**Calculated density of states near the Fermi level and degree of spin polarisation near the Fermi level for crystals of four elements**

This table covers 7 crystals of four elements. It shows density of states near the Fermi level and degree of spin polarisation near the Fermi level. These were computed with SCAN, using VASP 6.6.1. The atomic positions and cells were first relaxed with PBEsol. Unlike the other columns, the mean atomic mass is not computed. The formula gives it.

| crystal | structure | DOS within 0.2 eV of the Fermi level (states/eV per atom) | degree of spin polarisation (%) | mean atomic mass (u) |
|---|---|---|---|---|
| SrCaRu2O6 | I-42m | 0.261 | 99.70 | 42.6 |
| Sr2VSbO6 | P4/mmm | 0.234 | 81.53 | 44.4 |
| LaFe2SbO6 | R32 | 0.334 | 34.28 | 46.8 |
| LaV2PbO5 | P4/mmm | 0.508 | 78.16 | 58.7 |
| TiFeBi2O6 | C2/m | 0.346 | 47.91 | 61.8 |
| Al2Co2CuPt | P-4m2 | 0.540 | 41.15 | 71.7 |
| TaMnSi2Pb2 | C2/m | 0.493 | 25.13 | 117.7 |

SrCaRu2O6 has the highest degree of spin polarisation near the Fermi level, at 99.70 %. TaMnSi2Pb2 has the lowest, at 25.13 %. There is a tendency here. A higher mean atomic mass mostly means a lower degree of spin polarisation near the Fermi level. Compare TiFeBi2O6 with LaFe2SbO6. TiFeBi2O6 has the higher mean atomic mass: 61.8 u against 46.8 u. Its degree of spin polarisation near the Fermi level is higher, though: 47.91 % against 34.28 %.